Table of calculated volume per atom and density: crystals of space group P4/mbm

The following table gives the volume per atom and density of 14 crystals of space group P4/mbm, as calculated in UPET with PET-OMAD-S.

| crystal | volume per atom (Å³) | density (g/cm³) |
|---|---|---|
| Ta3Ga2 | 16.197 | 13.99 |
| Zr2TaGe2 | 17.879 | 9.45 |
| Ca2Au2Pb | 24.130 | 9.38 |
| Mo3B2 | 11.191 | 9.18 |
| La2CdRh2 | 22.549 | 8.78 |
| Nb3C2 | 11.805 | 8.52 |
| SrHfO3 | 13.468 | 7.75 |
| Zr3Ga2 | 19.385 | 7.08 |
| LiTaO3 | 11.287 | 6.94 |
| Sr2ZrHfO6 | 13.553 | 6.63 |
| La2MgNi2 | 21.609 | 6.45 |
| CrWO6 | 12.187 | 5.65 |
| Li2Ga5 | 16.081 | 5.35 |
| WSe3 | 35.031 | 4.99 |

The highest density in the table belongs to Ta3Ga2 (13.99 g/cm³), and the lowest belongs to WSe3 (4.99 g/cm³). There is no clear connection between the volume per atom and the density of these crystals. For reference, density equals mean atomic mass over volume per atom. When mass is given in u and volume in Å³, the factor 1.6605 converts the ratio to g/cm³. Averaged over the 3 crystals that contain tantalum, the density is 10.13 g/cm³, compared with 7.25 g/cm³ for the rest.